## Elastic constant C44 and mean nearest-neighbour distance of crystals of space group P3m1

In this section we look at 7 crystals of space group P3m1, whose elastic constant C44 and mean nearest-neighbour distance were calculated with PET-OMAD-S in UPET and are given in the table below.

| crystal | C44 (GPa) | mean nearest-neighbour distance (Å) |
|---|---|---|
| Ga3InB2Sb6 | 24.35 | 2.475 |
| Al2Pt4P3I3 | 24.39 | 2.465 |
| AlB5Sb6 | 45.76 | 2.293 |
| Ta2WSi3C6 | 50.07 | 1.954 |
| LuYGaN3 | 65.63 | 2.275 |
| HfTiMoN3 | 158.78 | 2.144 |
| Hf2VCN2 | 187.20 | 2.164 |

The table suggests that the elastic constant C44 generally runs against the mean nearest-neighbour distance: crystals whose mean nearest-neighbour distance is larger mostly have an elastic constant C44 that is lower. Hf2VCN2 is one case that doesn't fit. Its mean nearest-neighbour distance of 2.164 Å is larger than the 1.954 Å of Ta2WSi3C6. Its elastic constant C44 of 187.20 GPa is higher than the 50.07 GPa of Ta2WSi3C6.

Whether all of these crystals can be made is not something calculations of this kind reveal, and some exist only on paper.